Listed below are 10 point defects in crystals that contain silver and their defect formation energy, maximum shift of a host atom and outward shift of the neighbours, each computed in the unnamed code with PBEsol.

```
crystal      crystal structure                                                defect  defect formation energy (eV)  max. shift of a host atom (Å)  mean outward shift of neighbours (Å)
Ag2CO3                  P2_1/m             O vacancy (3-fold site), cell of 35 atoms                          3.79                            0.4                                 -0.30
AlCd2AgTe4                Pmm2  Te vacancy (next to 2 Al and 2 Cd), cell of 31 atoms                          3.17                            0.9                                 -0.15
Ca3Ag3SbAs2              P-62m                   Ag-on-Ca antisite, cell of 27 atoms                          2.95                            0.4                                 -0.04
Zr3Ag               Cu3Au type            Zr vacancy (site 2 of 2), cell of 31 atoms                          1.87                            0.2                                 -0.07
Cu2AgAsS4                I-42m                    S-on-As antisite, cell of 40 atoms                          1.77                            0.1                                  0.02
ZrAg3Bi3S8                R-3m                   Ag-on-Bi antisite, cell of 30 atoms                          1.41                            0.6                                 -0.09
InAg4                    P-6m2            Ag vacancy (site 5 of 5), cell of 39 atoms                          1.06                            0.1                                 -0.03
Ag2Au                       Cm            Ag vacancy (site 2 of 8), cell of 35 atoms                          0.85                            0.1                                 -0.03
TaAgS3                    Cmcm                          Ag vacancy, cell of 29 atoms                          0.53                            0.1                                 -0.02
Li6ZnAg                   R-3m                   Ag-on-Zn antisite, cell of 32 atoms                         -0.22                            0.0                                  0.01
```

The lowest defect formation energy was calculated for the Ag-on-Zn antisite in Li6ZnAg, -0.22 eV, whereas the O vacancy in Ag2CO3 reaches the highest defect formation energy in the set, 3.79 eV. In general, the maximum shift of a host atom is larger where the defect formation energy is higher. Compare the Zr vacancy in Zr3Ag and the Ag-on-Bi antisite in ZrAg3Bi3S8: the defect formation energy is higher for the Zr vacancy in Zr3Ag (1.87 eV against 1.41 eV), whereas the maximum shift of a host atom of the Zr vacancy in Zr3Ag is smaller (0.2 Å against 0.6 Å). This does not follow the tendency. All defects are taken as neutral. Their energies are given for exchange of atoms with the pure elements.